Calculated here with RPBE in VASP: densities of 7 crystals that contain aluminium, one row per crystal. Mean atomic mass comes from the chemical formula, not from the calculations.

| crystal | mean atomic mass (u) | density (g/cm³) |
|---|---|---|
| ScAl3 (Cu3Au type) | 31.5 | 2.95 |
| TiAl3 (I4/mmm) | 32.2 | 3.29 |
| TiAl (WC type) | 37.4 | 3.64 |
| AlN (rock salt) | 20.5 | 3.98 |
| Ti3Al (Fm-3m) | 42.6 | 4.13 |
| AlNi (CsCl type) | 42.8 | 5.74 |
| Al2Au (antifluorite) | 83.6 | 7.37 |

Al2Au has the highest density of the set, 7.37 g/cm³, while the lowest density is that of ScAl3, 2.95 g/cm³. On the whole, density and mean atomic mass rise together. Where the density is higher, the mean atomic mass is mostly higher too. An exception is AlN against TiAl3. Its density is higher (3.98 g/cm³ against 3.29 g/cm³), yet its mean atomic mass is lower (20.5 u against 32.2 u). Although the atoms of TiAl3 are heavier than those of AlN, TiAl3 is the less dense of the two. Its volume per atom of 16.2 Å³ against 8.6 Å³ accounts for this. Those that contain titanium, 3 in number, average a density of 3.69 g/cm³. For the other crystals the mean is 5.01 g/cm³.